### Calculated lattice thermal conductivity at 300 K and band gap for crystals of space group Pmmm that contain oxygen

What follows is a table of 8 crystals of space group Pmmm that contain oxygen. The lattice thermal conductivity at 300 K and band gap in it were calculated at the PBEsol level with the unnamed plane-wave code.

| crystal | lattice thermal conductivity at 300 K (W/(m K)) | band gap (eV) |
|---|---|---|
| TiGe3O8 | 23.12 | 1.285 |
| Si3GeO8 | 46.56 | 3.903 |
| SiGe3O8 | 34.31 | 2.218 |
| GeSnO4 | 14.18 | 0.732 |
| SiGeO4 | 34.62 | 2.950 |
| GeSn3O8 | 18.36 | 0.750 |
| Hf3GeO8 | 11.13 | 1.584 |
| Ge3SnO8 | 22.01 | 1.061 |

The largest band gap in the table belongs to Si3GeO8 (3.903 eV). The smallest belongs to GeSnO4 (0.732 eV). As a rough rule, crystals with a higher lattice thermal conductivity at 300 K here also tend to have a larger band gap, though not in every case. GeSn3O8 and Hf3GeO8 go against the trend. The lattice thermal conductivity at 300 K is higher for GeSn3O8 (18.36 W/(m K) versus 11.13 W/(m K)), but the band gap of GeSn3O8 (0.750 eV) is smaller than that of Hf3GeO8 (1.584 eV).